Table of density of states near the Fermi level and work function for films that contain palladium

Using VASP at the PW91 level, we calculated the density of states near the Fermi level and work function of 7 films that contain palladium. The results are tabulated below. The geometries used here were obtained from an earlier relaxation with PBE.

| crystal | crystal structure | film | DOS within 0.2 eV of the Fermi level (states/eV per atom) | work function (eV) |
|---|---|---|---|---|
| PdPt3(111) | Cu3Au type | 11.4 Å | 1.998 | 5.608 |
| NiPdSiGe(100) | Pmn2_1 | 7.0 Å | 0.387 | 4.569 |
| NiPdGe2(010) | P2_1/m | 5.3 Å | 0.441 | 4.448 |
| PdSe2(010) | Pa-3 | 12.5 Å | 0.457 | 4.991 |
| PdSi(100) | Pnma | 5.6 Å | 0.493 | 4.940 |
| Pd2Pt6Si3Ge(100) | – | 8 Å, Pd at the surface | 0.614 | 5.012 |
| ZnPd3(0001) | P6_3/mmc | 9.0 Å | 1.045 | 4.925 |

Crystals with a larger work function generally have a higher density of states near the Fermi level as well, although the trend is not without exceptions. Compare PdSe2(010) with ZnPd3(0001): the former has the larger work function, at 4.991 eV against 4.925 eV, but its density of states near the Fermi level of 0.457 states/eV per atom is lower than the 1.045 states/eV per atom of ZnPd3(0001). Averaged over the 3 crystals that contain germanium, the density of states near the Fermi level is 0.481 states/eV per atom. The remaining crystals average 0.998 states/eV per atom.